### Computed band gaps of crystals that contain lutetium

For 8 crystals that contain lutetium, the band gaps were obtained from rSCAN calculations carried out in VASP, and the results are compiled below. The crystal structures were not relaxed in these calculations but taken from a prior relaxation with PBEsol. The values of the mean atomic mass are derived from the composition alone and are not results of the calculations.

<table>
<tr><th>crystal</th><th>structure</th><th>mean atomic mass (u)</th><th>band gap (eV)</th></tr>
<tr><td>LuSbAs</td><td>C2</td><td>124</td><td>0.0</td></tr>
<tr><td>LuPtSn2</td><td>P4/mmm</td><td>152</td><td>0.0</td></tr>
<tr><td>LuZrRu2</td><td>Heusler</td><td>117</td><td>0.0</td></tr>
<tr><td>LuBiSb</td><td>C2</td><td>169</td><td>0.0</td></tr>
<tr><td>LuV2BiO8</td><td>I-4</td><td>51</td><td>2.6</td></tr>
<tr><td>Lu2Zr2O7</td><td>Fd-3m</td><td>59</td><td>2.8</td></tr>
<tr><td>Lu2Ti2O7</td><td>Fd-3m</td><td>51</td><td>3.0</td></tr>
<tr><td>Lu2Si2O7</td><td>Fd-3m</td><td>47</td><td>5.7</td></tr>
</table>

A larger band gap is generally accompanied by a lower mean atomic mass, although the trend is not strict. An exception is provided by Lu2Zr2O7 and LuV2BiO8: Lu2Zr2O7 has the larger band gap (2.8 eV against 2.6 eV), yet its mean atomic mass is higher (59 u against 51 u).